**The bulk modulus and elastic constant C44 of crystals that contain tungsten**

In the table below are the bulk modulus and elastic constant C44 of 9 crystals that contain tungsten. These values were not taken from elsewhere but calculated by us with r2SCAN in the unnamed code. The mean atomic mass depends only on the formula, so it is not an outcome of the calculations.

| crystal | structure | bulk modulus (GPa) | C44 (GPa) | mean atomic mass (u) |
|---|---|---|---|---|
| Al6CuW | P4/mmm | 124 | 17 | 51.16 |
| TaAl10W | P312 | 131 | 105 | 52.88 |
| Ta3Al2W3 | R32 | 220 | 108 | 143.54 |
| Al3W2 | I4/mmm | 167 | 109 | 89.73 |
| Co4W | I4/m | 243 | 171 | 83.91 |
| WSi2 | P6_222 | 238 | 156 | 80.00 |
| WO | Pm-3m | 326 | 86 | 99.92 |
| Ta2WN3 | R32 | 373 | 186 | 97.96 |
| TaWC2 | P4/mmm | 360 | 170 | 97.20 |

Among these crystals, Ta2WN3 has the highest bulk modulus, at 373 GPa, while Al6CuW has the lowest, at 124 GPa. As the elastic constant C44 becomes higher, the bulk modulus generally becomes higher as well, though a few crystals may depart from this pattern.

Against this trend, Al3W2 combines a higher elastic constant C44 than WO (109 GPa versus 86 GPa) with a bulk modulus that is lower (167 GPa versus 326 GPa). The mean bulk modulus of the 4 crystals that contain aluminium is 160 GPa. The crystals that remain have a mean bulk modulus of 308 GPa.